## Crystals of three elements: formation energy and net spin moment per atom outside the frozen 4f shells

The formation energy and net spin moment per atom outside the frozen 4f shells of 9 crystals of three elements were calculated with PBE in VASP 6.6.1 and are tabulated below. Unlike the other quantities, the mean atomic mass is taken from the formula rather than calculated.

| crystal | structure | formation energy (eV/atom) | net moment per atom, without frozen 4f (μB) | mean atomic mass (u) |
|---|---|---|---|---|
| SmFe2S4 | Cccm | -1.20 | 0.000 | 55.8 |
| Tb2Ni12Si7 | P-6 | -0.68 | 0.000 | 58.0 |
| Dy2Fe15Co2 | R-3m | -0.01 | 1.943 | 67.4 |
| Ho4Fe4Si7 | I4/mmm | -0.61 | 0.139 | 72.0 |
| Tm2CrB2 | Pnma | 0.03 | 0.262 | 82.3 |
| TmCr6Sb6 | Cmcm | 0.05 | 1.019 | 93.2 |
| Tm2Cr4Ru13 | R3m | -0.01 | 0.033 | 97.9 |
| Er4MgCo | F-43m | -0.16 | 0.000 | 125.4 |
| Er6GaNi2 | Immm | -0.39 | 0.000 | 132.3 |

Crystals with a larger net spin moment per atom outside the frozen 4f shells generally have a higher formation energy. Although the net spin moment per atom outside the frozen 4f shells of Ho4Fe4Si7 is larger than that of Er4MgCo (0.139 μB against 0.000 μB), its formation energy is lower (-0.61 eV/atom against -0.16 eV/atom).